We calculated band gap, ionisation energy, surface energy and mean nearest-neighbour distance for 8 films that contain indium. The method was PBE and the program was VASP. The results are collected in the table below.

```
crystal            crystal structure    film  band gap (eV)  ionisation energy (eV)  surface energy (J/m²)  mean nearest-neighbour distance (Å)
AlIn5N6(10-10)                  P31m  10.5 Å           0.56                    5.31                    1.3                                2.041
GaInN2(11-20)                    R3m   8.5 Å           0.58                    5.22                    1.2                                1.978
AlIn2P3(11-20)                  P3m1   4.1 Å           2.01                    5.63                    0.5                                2.413
Ga2In3As5(010)                    Cm   6.4 Å           0.49                    4.95                    0.5                                2.543
GaInP2(100)                   Pmn2_1   4.0 Å           2.02                    5.68                    0.4                                2.364
InSb(10-10)                 wurtzite  12.2 Å           0.48                    4.54                    0.3                                2.844
InAu2BiSb2(11-20)                R3m   4.6 Å           0.50                    4.51                    0.2                                2.764
AgInTe2(100)                 P-42_1m  11.0 Å           0.43                    5.09                    0.1                                2.749
```

- Most crystals with a higher ionisation energy also have a larger band gap. This is a tendency, not a strict rule.
- AgInTe2(100) and InAu2BiSb2(11-20) go against this tendency. AgInTe2(100) has the higher ionisation energy of the two (5.09 eV and 4.51 eV), but its band gap of 0.43 eV is smaller than that of InAu2BiSb2(11-20), which is 0.50 eV.
- GaInP2(100) has the largest band gap in the table, 2.02 eV. At the other end, AgInTe2(100) has the smallest band gap, 0.43 eV.